# Calculated values of band gap and effective electron mass across crystals that contain antimony

We compute the band gap and effective electron mass of 15 crystals that contain antimony with TASK, using GPAW, and collect the results in the table below. The geometries stem from an earlier relaxation at the r2SCAN level. Unlike the other columns, the mean atomic mass is not a calculated result. It follows from the formula alone.

\begin{tabular}{lrrrr}
\hline
crystal & structure & band gap (eV) & mean atomic mass (u) & electron mass (mₑ) \\
\hline
AlSbAs2 & P3m1 & 0.33 & 74.6 & 0.309 \\
Na2Mg2SbP & P4mm & 2.37 & 41.2 & 0.459 \\
Al2SbAs & Pmn2\_1 & 1.74 & 62.7 & 0.330 \\
LiMgSb & P6\_3mc & 2.28 & 51.0 & 0.405 \\
K3Sb & P6\_3/mmc & 2.16 & 59.8 & 0.305 \\
Na3Sb & P6\_3/mmc & 2.20 & 47.7 & 0.201 \\
AgSbO3 & R-3 & 1.41 & 55.5 & 0.301 \\
BSb & zinc blende & 1.11 & 66.3 & 0.293 \\
Al2GaInSb4 & P-4m2 & 1.21 & 90.7 & 0.142 \\
In4SbP3 & P-43m & 0.94 & 84.2 & 0.086 \\
K2CuSb & Cmcm & 1.87 & 65.9 & 0.492 \\
K2Mg2SbP & P4mm & 2.82 & 46.6 & 0.459 \\
B3Sb2As & P3m1 & 1.05 & 58.5 & 0.292 \\
LiCdSb & P6\_3mc & 0.97 & 80.4 & 0.073 \\
RbMgSb & P4/nmm & 2.69 & 77.2 & 0.331 \\
\hline
\end{tabular}

The effective electron mass ranges from 0.073 mₑ for LiCdSb to 0.492 mₑ for K2CuSb. The band gap and the effective electron mass follow a common trend: where the band gap is larger, the effective electron mass is usually larger too. Compared with AlSbAs2, Na3Sb has a larger band gap (2.20 eV against 0.33 eV), yet a smaller effective electron mass (0.201 mₑ against 0.309 mₑ), contrary to the trend. The 4 crystals that contain magnesium have a mean effective electron mass of 0.414 mₑ, and the remaining ones a mean effective electron mass of 0.257 mₑ.